Calculated volume per atom, density and formation energy for 8 crystals of two elements (PET-OMAD-S, UPET).

```
crystal             volume per atom (Å³)  density (g/cm³)  formation energy (eV/atom)
MgAu3 (Cu3Au type)                 16.79            15.21                     -0.3972
Cu2Pt (CdI2 type)                  12.83            13.90                     -0.0944
NbAs (I4_1md)                      17.21             8.10                     -0.7435
LaAg (CsCl type)                   26.70             7.67                     -0.3394
AuRh3 (Cmmm)                       14.27            14.71                      0.1582
TiPt (CsCl type)                   15.44            13.06                     -0.7617
PtRu3 (Pmm2)                       13.71            15.09                      0.0587
NaBi (P4/mmm)                      27.79             6.93                     -0.3161
```

Most crystals with a larger volume per atom have a lower density, but the trend is not strict. Compare MgAu3 with Cu2Pt: MgAu3 has the larger volume per atom (16.79 Å³ against 12.83 Å³) but the higher density (15.21 g/cm³ against 13.90 g/cm³). Why MgAu3 is denser than Cu2Pt despite its larger volume per atom: its atoms are heavier on average (153.80 u against 107.39 u). Since density is mass over volume per atom, that accounts for it. Mean volume per atom: 13.99 Å³ for the 3 crystals that contain platinum, 20.55 Å³ for the rest.